Crystals of space group R-3m: band gap and formation energy

The table below lists the band gap and formation energy of 10 crystals of space group R-3m, as calculated with r2SCAN in GPAW 26.7.0. The mean atomic mass is given for reference. It is determined by the formula rather than by the calculations.

```
crystal  mean atomic mass (u)  band gap (eV)  formation energy (eV/atom)
NaPt2S3                    85          1.216                     -0.7496
KPt2S3                     88          1.404                     -0.8306
HfTaSi2                   104          0.000                     -0.3465
Li4MgP2                    16          1.127                     -0.6562
Sr2N                       63          0.000                     -0.6670
RbPt2S3                    95          1.441                     -0.8404
Ca2PI                      60          1.986                     -1.7005
GaCuTe2                    97          0.000                     -0.1188
Cd2SbBr                   107          0.000                     -0.3603
Mo2N                       69          0.000                     -0.3076
```

On the whole, crystals with a higher formation energy have a smaller band gap. Consider, as a counterexample, Li4MgP2 and Sr2N. The formation energy is -0.6562 eV/atom for Li4MgP2 and -0.6670 eV/atom for Sr2N, whereas the band gap is 1.127 eV and 0.000 eV, so the band gap of Li4MgP2 is larger despite its higher formation energy. The band gap increases steadily along NaPt2S3 1.216 eV, KPt2S3 1.404 eV, RbPt2S3 1.441 eV, where one element is replaced by the next one down its group.